# Calculated values of formation energy, Debye temperature, elastic constant C12 and elastic constant C44: crystals of two elements

The table lists the formation energy, Debye temperature, elastic constant C12 and elastic constant C44 of 7 crystals of two elements, calculated with PBE in VASP.

| crystal | structure | formation energy (eV/atom) | elastic Debye temperature (K) | C12 (GPa) | C44 (GPa) |
|---|---|---|---|---|---|
| Si9Pb | I-4 | 0.115 | 463.3 | 42 | 65.2 |
| Mn3Pt | Cu3Au type | −0.053 | 538.3 | 167 | 217.8 |
| TaAl12 | Im-3 | −0.062 | 322.4 | 57 | 15.9 |
| HfCu | CsCl type | −0.090 | 191.1 | 122 | 42.6 |
| PrTl3 | Cu3Au type | −0.338 | 155.2 | 30 | 27.8 |
| TlI | rock salt | −0.776 | 92.3 | 4 | 3.1 |
| ScN | P6_3/mmc | −1.816 | 614.3 | 160 | 130.2 |

Crystals with a higher elastic constant C12 generally have a higher Debye temperature as well, though not without exception. The tendency does not hold for HfCu and Si9Pb. Although HfCu has a higher elastic constant C12 (122 GPa, against 42 GPa for Si9Pb), its Debye temperature of 191.1 K is lower than the 463.3 K of Si9Pb. The elastic constant C12 ranges from 4 GPa for TlI to 167 GPa for Mn3Pt.